Calculations with PBEsol+D3 in VASP have given us the densities of 15 crystals of two elements, which are set out in the table below. The mean atomic mass depends only on the formula, so it is not an outcome of the calculations.

| crystal | mean atomic mass (u) | density (g/cm³) |
|---|---|---|
| BN (R3m) | 12.41 | 2.39 |
| CaO (I4_1md) | 28.04 | 3.50 |
| ScAl3 (Cu3Au type) | 31.48 | 3.17 |
| Sc2C (antifluorite) | 33.97 | 3.95 |
| CaCl2 (rutile) | 36.99 | 2.26 |
| Cu2O (Pn-3m) | 47.70 | 6.39 |
| GaP (zinc blende) | 50.35 | 4.23 |
| CaNi2 (cubic Laves) | 52.49 | 6.17 |
| Mg3Hf (Pmm2) | 62.85 | 4.96 |
| ScGa3 (Cu3Au type) | 63.53 | 6.59 |
| TaS2 (P6_3/mmc) | 81.69 | 7.64 |
| TaS2 (CdI2 type) | 81.69 | 7.58 |
| NiSb (NiAs type) | 90.23 | 9.19 |
| InAs (zinc blende) | 94.87 | 5.69 |
| YSb (rock salt) | 105.33 | 6.20 |

Among these crystals, NiSb has the highest density, at 9.19 g/cm³, while CaCl2 has the lowest, at 2.26 g/cm³. On the whole, crystals with a higher mean atomic mass also tend to have a higher density, although the trend is not without exceptions. The comparison between InAs and ScGa3 runs the other way. Although the mean atomic mass of InAs is higher, at 94.87 u against 63.53 u, its density is lower, at 5.69 g/cm³ against 6.59 g/cm³. That InAs is less dense than ScGa3 even though its atoms are heavier follows from the volume per atom, 27.69 Å³ for InAs against 16.01 Å³ for ScGa3. With density given by mass over volume per atom, the larger volume of InAs settles the comparison. The comparison of YSb with TaS2 (P6_3/mmc) also runs against the trend, since YSb reaches a higher mean atomic mass (105.33 u versus 81.69 u) but its density (6.20 g/cm³) is lower than that of TaS2 (P6_3/mmc) (7.64 g/cm³). In spite of its heavier atoms, YSb is less dense than TaS2 (P6_3/mmc), and this is explained by the larger volume per atom of YSb: 28.20 Å³, while that of TaS2 (P6_3/mmc) is 17.75 Å³. Because density equals mean atomic mass over volume per atom, this is sufficient to reverse the order set by the masses.